Each row is one of 9 films with (10-10) faces, with its ionisation energy and minimum direct gap as calculated with PBE+D3(BJ) in VASP. Before any of these calculations, the crystal structures had been relaxed with PBE, which is another method.

| crystal | crystal structure | film | ionisation energy (eV) | minimum direct gap (eV) |
|---|---|---|---|---|
| SiC(10-10) | wurtzite | 10.7 Å, H-capped | 4.951 | 3.0 |
| Si5SnC6(10-10) | P31m | 14.3 Å | 5.855 | 2.1 |
| CdS(10-10) | wurtzite | 3.6 Å | 5.799 | 2.0 |
| AlN(10-10) | P6_3/mmc | 11.5 Å | 4.671 | 1.8 |
| AlAs(10-10) | wurtzite | 7.0 Å | 5.388 | 1.7 |
| GaP(10-10) | wurtzite | 10.1 Å | 5.255 | 1.5 |
| GaN(10-10) | wurtzite | 11.2 Å | 5.674 | 1.5 |
| MgZnO2(10-10) | R-3m | 3.5 Å | 5.448 | 1.4 |
| ZnO(10-10) | wurtzite | 5.7 Å | 5.838 | 1.3 |

Nothing in the table has a minimum direct gap above that of SiC(10-10), 3.0 eV, or below that of ZnO(10-10), 1.3 eV. As for minimum direct gap and ionisation energy, I can't see a clear link between them in these numbers.